For 6 crystals that contain tellurium, the band gap and density were calculated with PBEsol, using SIESTA, and the results are collected in the following table.

| crystal | structure | band gap (eV) | density (g/cm³) |
|---|---|---|---|
| KLaTe2 | R-3m | 1.46 | 4.80 |
| Zn2CdHg2Te5 | Imm2 | 0.28 | 6.60 |
| ZnTe | Cmcm | 0.00 | 7.09 |
| MgTe | R3m | 2.53 | 3.76 |
| ZnHg2PbTe4 | R3m | 0.46 | 6.79 |
| LuTe | zinc blende | 0.00 | 6.88 |

At one end of the range lies ZnTe, whose density of 7.09 g/cm³ is the highest in the table. At the other end lies MgTe, with 3.76 g/cm³. As a rule, though not without exceptions, the band gap is smaller for those crystals whose density is higher. Exceptions do occur. For ZnHg2PbTe4, a density of 6.79 g/cm³ is found together with a band gap of 0.46 eV, and for Zn2CdHg2Te5, a density of 6.60 g/cm³ together with a band gap of 0.28 eV. Thus ZnHg2PbTe4 has the higher density, but its band gap is larger. If the crystals that contain zinc are taken separately, 3 in number, their mean density is found to be 6.83 g/cm³, compared with 5.15 g/cm³ for the remainder.